**Values of maximum gap near the Fermi level and distance to the site's neighbours across point defects in crystals that contain zinc**

For 11 point defects in crystals that contain zinc, the maximum gap near the Fermi level and distance to the site's neighbours were calculated with PBEsol using the unnamed plane-wave code and are given below.

<table>
<tr><th>crystal</th><th>crystal structure</th><th>defect</th><th>max. gap near the Fermi level (eV)</th><th>mean distance to neighbours (Å)</th></tr>
<tr><td>Zn5CdTe6</td><td>Cm</td><td>I-doped, cell of 24 atoms</td><td>0.9</td><td>2.846</td></tr>
<tr><td>ZnSnP2</td><td>I-42d</td><td>10% Te</td><td>0.5</td><td>2.786</td></tr>
<tr><td>ZnHgS2</td><td>P6_3mc</td><td>Cl-doped, cell of 32 atoms</td><td>0.3</td><td>2.751</td></tr>
<tr><td>Zn2TeSe</td><td>P3m1</td><td>Br-doped, cell of 36 atoms</td><td>0.6</td><td>2.700</td></tr>
<tr><td>ZnTe</td><td>wurtzite</td><td>Cl-doped, cell of 36 atoms</td><td>1.0</td><td>2.621</td></tr>
<tr><td>Zn2CdSe3</td><td>P6_3mc</td><td>Mg-doped, cell of 36 atoms</td><td>0.8</td><td>2.571</td></tr>
<tr><td>Mg3ZnO4</td><td>Pm-3m</td><td>16.7% Bi</td><td>1.5</td><td>2.350</td></tr>
<tr><td>ZnO</td><td>rock salt</td><td>3.7% Y</td><td>0.9</td><td>2.226</td></tr>
<tr><td>ZnSiN2</td><td>I-42d</td><td>Li-doped, cell of 32 atoms</td><td>3.2</td><td>2.055</td></tr>
<tr><td>MgZnO2</td><td>R3m</td><td>25% Al</td><td>1.3</td><td>1.816</td></tr>
<tr><td>MgZnSi2N4</td><td>Pc</td><td>O-doped, cell of 32 atoms</td><td>3.0</td><td>1.737</td></tr>
</table>

I-doped Zn5CdTe6 has the largest distance to the site's neighbours in the table at 2.846 Å, while O-doped MgZnSi2N4 has the smallest at 1.737 Å. A larger maximum gap near the Fermi level mostly goes with a smaller distance to the site's neighbours.

Compared with Br-doped Zn2TeSe, I-doped Zn5CdTe6 has a larger maximum gap near the Fermi level, 0.9 eV against 0.6 eV, and nevertheless a larger distance to the site's neighbours, 2.846 Å against 2.700 Å. The mean distance to the site's neighbours is 1.968 Å among the 3 crystals that contain magnesium and 2.570 Å among the others.